Values of formation energy and band gap in a set of crystals of space group Pmmn that contain selenium

We calculated the formation energy and band gap of 7 crystals of space group Pmmn that contain selenium with r2SCAN, using VASP, and list them in the following table. The mean atomic mass was obtained from the formula of each crystal, not calculated.

```
crystal,formation energy (eV/atom),band gap (eV),mean atomic mass (u)
Mg2SeS,-1.56,2.6,40
ZrHfSe4,-1.25,0.6,98
LiSbSe2,-0.72,0.4,72
AlInSe2,-0.66,0.3,75
NaSbSe2,-0.73,0.3,76
Cd2SeS,-0.67,0.2,84
Zn2SeS,-0.59,0.0,60
```

The formation energy is usually lower where the band gap is larger. Exceptions exist. One is LiSbSe2, whose band gap of 0.4 eV is larger than the 0.3 eV of NaSbSe2, while its formation energy of -0.72 eV/atom is higher than the -0.73 eV/atom of NaSbSe2. The largest band gap in the table belongs to Mg2SeS (2.6 eV), the smallest band gap to Zn2SeS (0.0 eV).